Crystals of space group I4/mmm that contain bismuth: density of states near the Fermi level, mean nearest-neighbour distance and formation energy

Below you'll find density of states near the Fermi level, mean nearest-neighbour distance and formation energy for 10 crystals of space group I4/mmm that contain bismuth. These are calculated values (PBEsol, run in VASP 6.6.1).

| crystal | DOS within 0.2 eV of the Fermi level (states/eV per atom) | mean nearest-neighbour distance (Å) | formation energy (eV/atom) |
|---|---|---|---|
| MgReBiSb | 0.783 | 2.91 | 0.380 |
| Zr4Bi4C | 0.989 | 2.68 | 0.268 |
| CaReBiSb | 0.706 | 2.93 | 0.016 |
| SrReBiSb | 0.689 | 2.96 | 0.012 |
| SrCdFeBi | 1.097 | 2.93 | -0.051 |
| Zn4Bi2O | 0.322 | 2.29 | -0.099 |
| BaCaPd4Bi4 | 0.550 | 2.92 | -0.427 |
| SrSnBi2 | 0.596 | 3.42 | -0.431 |
| Na5Sr2Bi3 | 0.026 | 3.33 | -0.511 |
| La2BiO2 | 0.156 | 2.61 | -2.761 |

Going up in formation energy, the density of states near the Fermi level mostly goes up as well: a higher formation energy tends to come with a higher density of states near the Fermi level. One exception is MgReBiSb compared with SrCdFeBi: the formation energy of MgReBiSb is higher (0.380 eV/atom against -0.051 eV/atom), but its density of states near the Fermi level is lower, at 0.783 states/eV per atom against 1.097 states/eV per atom. Of all the crystals listed, SrCdFeBi has the highest density of states near the Fermi level and Na5Sr2Bi3 the lowest density of states near the Fermi level: 1.097 states/eV per atom and 0.026 states/eV per atom, respectively. Going down the group in MgReBiSb 0.783 states/eV per atom, CaReBiSb 0.706 states/eV per atom, SrReBiSb 0.689 states/eV per atom, the density of states near the Fermi level falls with each step.